## The lattice parameter a and lattice parameter b of crystals of space group C222 that contain oxygen as calculated

I used the chgnet package with CHGNet 0.3.0 to calculate the lattice parameter a and lattice parameter b of 10 crystals of space group C222 that contain oxygen. The table collects the results. Unlike the other columns, the mean atomic mass comes from the formula, not from the calculations.

```
crystal    a (Å)  mean atomic mass (u)  b (Å)
Hf2GeO6    6.059                    58  10.06
ZrHfTa2O8  5.685                    63  10.33
ZrHfMo2O8  5.645                    49  10.64
ZrHfTi2O8  5.538                    41  10.27
ZrHfGe2O8  5.472                    45  10.25
Ti3NbO8    5.470                    30   9.79
HfTiV2O8   5.404                    38  10.05
ZrHfSi2O8  5.301                    38   9.91
ZrSi2O6    5.201                    27   9.99
TiSi2O6    5.172                    22   9.49
```

As a rule, the mean atomic mass and the lattice parameter a rise together in this table, though not in every case. The tendency does not hold for ZrHfSi2O8 and Ti3NbO8. The mean atomic mass of ZrHfSi2O8 is higher (38 u against 30 u), but its lattice parameter a (5.301 Å) is smaller than that of Ti3NbO8 (5.470 Å). The 3 crystals that contain silicon have a mean lattice parameter a of 5.225 Å, the others one of 5.610 Å. The lattice parameter a ranges from 5.172 Å for TiSi2O6 to 6.059 Å for Hf2GeO6.